## Calculated band gaps for crystals of space group I-4

The table below covers 11 crystals of space group I-4. The band gaps in it were calculated with HSE06, using VASP. Before these calculations, the crystal structures had already been relaxed with PBE. Keep in mind that the mean atomic mass comes from the formula, not from the calculations.

| crystal | band gap (eV) | mean atomic mass (u) |
|---|---|---|
| Cu2HgSiTe4 | 0.837 | 108.27 |
| SiGeS4 | 3.546 | 38.16 |
| VAlSn2O8 | 2.808 | 36.94 |
| CaLa4HgSe8 | 1.175 | 102.01 |
| ZnHgSiSe4 | 2.130 | 87.13 |
| Mg2SiSnN4 | 3.270 | 31.43 |
| Cu2HgSiS4 | 1.848 | 60.50 |
| Al5AsP4 | 2.297 | 33.37 |
| Cu2HgSiSe4 | 1.067 | 83.96 |
| SiGeO4 | 6.507 | 27.45 |
| ZrHfTi2O8 | 4.805 | 41.12 |

If you sort by band gap, the mean atomic mass mostly goes down, so a larger band gap tends to come with a lower mean atomic mass. Against the trend, ZrHfTi2O8 has a larger band gap than Al5AsP4, 4.805 eV against 2.297 eV, and a mean atomic mass that is higher, 41.12 u against 33.37 u. Averaged over the 3 crystals that contain oxygen, the band gap is 4.707 eV, while the others come to 2.021 eV.